For 11 crystals that contain rhenium we have calculated the volume per atom, density and formation energy with MACE-MPA-0, using MACE 0.3.16, and the results are collected in the following table. Unlike the other columns, the mean atomic mass is not calculated but follows from the formula alone.

| crystal | structure | volume per atom (Å³) | mean atomic mass (u) | density (g/cm³) | formation energy (eV/atom) |
|---|---|---|---|---|---|
| ReTe2 | Pa-3 | 23.234 | 147.14 | 10.516 | 0.18 |
| Re3Mo | P-6m2 | 15.364 | 163.65 | 17.687 | 0.12 |
| Re3Mo | P6_3/mmc | 15.442 | 163.65 | 17.597 | 0.11 |
| Fe3Ni2Re3 | Amm2 | 12.599 | 105.44 | 13.898 | 0.04 |
| NbRe | Cmme | 16.340 | 139.56 | 14.182 | -0.01 |
| ReB | I4_1/amd | 10.082 | 98.51 | 16.225 | -0.10 |
| LuAlNiRe | F-43m | 15.653 | 111.71 | 11.851 | -0.10 |
| NbRe | Cmmm | 16.256 | 139.56 | 14.256 | -0.14 |
| TaReWAsP2 | Cm | 14.944 | 114.64 | 12.739 | -0.33 |
| Li2IrReO6 | R-3 | 10.303 | 48.83 | 7.870 | -1.63 |
| CsRe2O6 | Fd-3m | 15.355 | 66.81 | 7.225 | -1.84 |

Of all the crystals in the table, ReTe2 has the largest volume per atom, 23.234 Å³, and ReB the smallest, 10.082 Å³. The mean atomic mass tends to follow the volume per atom. Crystals whose volume per atom is larger mostly show a higher mean atomic mass, though not in every case. The tendency does not hold for NbRe (Cmme) and Re3Mo (P-6m2). Here the crystal with the larger volume per atom, NbRe (Cmme) (16.340 Å³ against 15.364 Å³), has the lower mean atomic mass: 139.56 u against 163.65 u.